# Calculated effective hole mass and band gap for crystals of space group R3m

Below are effective hole mass and band gap for 7 crystals of space group R3m. They come from calculations with LDA, carried out in SIESTA. All structures had first been relaxed using r2SCAN. The mean atomic mass column comes from the formulas, not from the calculations.

| crystal | hole mass (mₑ) | mean atomic mass (u) | band gap (eV) |
|---|---|---|---|
| Ga5As4P | 0.08 | 67.9 | 0.5 |
| AlGa6As5P2 | 0.13 | 63.0 | 0.7 |
| Zr4NiPt3Ge4 | 0.49 | 108.3 | 0.9 |
| Al3GaInP5 | 0.31 | 42.0 | 1.0 |
| Al2In3P5 | 0.22 | 55.3 | 1.1 |
| AlInP2 | 0.25 | 50.9 | 1.2 |
| SiC | 0.64 | 20.0 | 1.9 |

Of all entries, SiC shows the largest effective hole mass (0.64 mₑ) and Ga5As4P the smallest (0.08 mₑ). Broadly, a larger effective hole mass comes with a larger band gap in this table, although the pattern is not strict. The tendency does not hold for Zr4NiPt3Ge4 and Al2In3P5. Although Zr4NiPt3Ge4 has the larger effective hole mass, 0.49 mₑ compared with 0.22 mₑ, its band gap of 0.9 eV is smaller than the 1.1 eV of Al2In3P5.

Band gaps calculated with LDA are usually smaller than measured ones.